## Crystals of the NiAs type: lattice parameter a and density

The lattice parameter a and density given here for 15 crystals of the NiAs type are computed values. They come from PBEsol calculations carried out with VASP 6.6.1. The column for mean atomic mass needs no calculation. The formula of each crystal determines it.

| crystal | a (Å) | density (g/cm³) | mean atomic mass (u) |
|---|---|---|---|
| AgBi | 4.5364 | 10.61 | 158.43 |
| InI | 4.6332 | 5.08 | 120.86 |
| PtSe | 3.9230 | 12.43 | 137.03 |
| CoB | 3.1292 | 7.28 | 34.87 |
| PbS | 4.0661 | 7.63 | 119.63 |
| FeSb | 3.9496 | 8.82 | 88.80 |
| BeTe | 3.8052 | 6.05 | 68.31 |
| AlIr | 3.4883 | 11.74 | 109.60 |
| FeP | 3.2714 | 6.25 | 43.41 |
| ZrC | 3.3597 | 6.74 | 51.62 |
| FeAs | 3.5881 | 8.04 | 65.38 |
| SnSe | 4.0635 | 6.16 | 98.84 |
| SiGe | 3.7494 | 4.74 | 50.36 |
| FePd | 2.6733 | 10.17 | 81.13 |
| CdO | 3.2645 | 8.05 | 64.20 |

- Of all crystals listed, InI has the largest lattice parameter a (4.6332 Å). FePd has the smallest lattice parameter a (2.6733 Å).
- Crystals with a larger lattice parameter a tend to have a higher mean atomic mass. The trend is not strict.
- Compare SiGe with FePd. The lattice parameter a is 3.7494 Å for SiGe and 2.6733 Å for FePd. The mean atomic mass, however, is 50.36 u for SiGe and 81.13 u for FePd, so that of SiGe is lower.
- The lattice parameter a grows steadily along FeP 3.2714 Å, FeAs 3.5881 Å, FeSb 3.9496 Å. Only one element changes, moving down a single group.